**Computed values of outward shift of the neighbours, maximum atomic spin moment and maximum gap near the Fermi level for point defects in crystals that contain oxygen**

This table holds calculated outward shift of the neighbours, maximum atomic spin moment and maximum gap near the Fermi level for 12 point defects in crystals that contain oxygen. I ran the calculations in the unnamed plane-wave code at the r2SCAN level.

| crystal | crystal structure | defect | mean outward shift of neighbours (Å) | max. spin moment of an atom (μB) | max. gap near the Fermi level (eV) |
|---|---|---|---|---|---|
| AlGaO3 | R-3 | Ga vacancy, cell of 39 atoms | 0.1 | 0.59 | 4.152 |
| LaCuO2 | R-3m | Cu vacancy, −1.5% biaxial strain in the (0001) plane, cell of 27 atoms | 0.1 | 0.10 | 3.114 |
| MgZnO2 | R3m | Zn vacancy, cell of 27 atoms | 0.2 | 0.30 | 2.450 |
| MgZnGe4O10 | Amm2 | Zn-on-Ge antisite (site 2 of 2), cell of 48 atoms | 0.1 | 0.33 | 2.443 |
| Sr2ZrTiO6 | I4/m | Zr vacancy, cell of 39 atoms | 0.0 | 0.63 | 2.207 |
| Ga3InO6 | R3 | Ga vacancy (site 1 of 3), cell of 39 atoms | 0.2 | 0.53 | 2.012 |
| MgZn2O3 | P6_3mc | Mg vacancy, cell of 47 atoms | 0.2 | 0.43 | 1.662 |
| CoMoTeO6 | – | Mo vacancy, sheet, cell of 35 atoms | -0.1 | 2.66 | 1.217 |
| Mg6NiO8 | Fm-3m | Ni-on-Mg antisite, cell of 30 atoms | 0.0 | 1.67 | 1.173 |
| CrPb2O5 | C2/m | O vacancy (site 3 of 4), cell of 31 atoms | -0.3 | 0.77 | 1.093 |
| ZnCr2O4 | I4_1/amd | Cr vacancy, cell of 27 atoms | 0.2 | 2.41 | 1.022 |
| Ti3PbO8 | Cmmm | Ti vacancy (site 1 of 2), cell of 23 atoms | 0.2 | 0.77 | 1.016 |

- The maximum gap near the Fermi level ranges from 1.016 eV for the Ti vacancy in Ti3PbO8 to 4.152 eV for the Ga vacancy in AlGaO3.
- Where the maximum gap near the Fermi level is larger, the maximum atomic spin moment tends to be smaller.
- The tendency does not hold for the Mo vacancy in CoMoTeO6 and the Ti vacancy in Ti3PbO8. The maximum gap near the Fermi level of the Mo vacancy in CoMoTeO6 is larger (1.217 eV against 1.016 eV), but its maximum atomic spin moment (2.66 μB) is larger than that of the Ti vacancy in Ti3PbO8 (0.77 μB).
- The maximum atomic spin moment of the Cr vacancy in ZnCr2O4 is 2.41 μB and that of the Ti vacancy in Ti3PbO8 is 0.77 μB, although the maximum gap near the Fermi level of the two hardly differs (1.022 eV and 1.016 eV).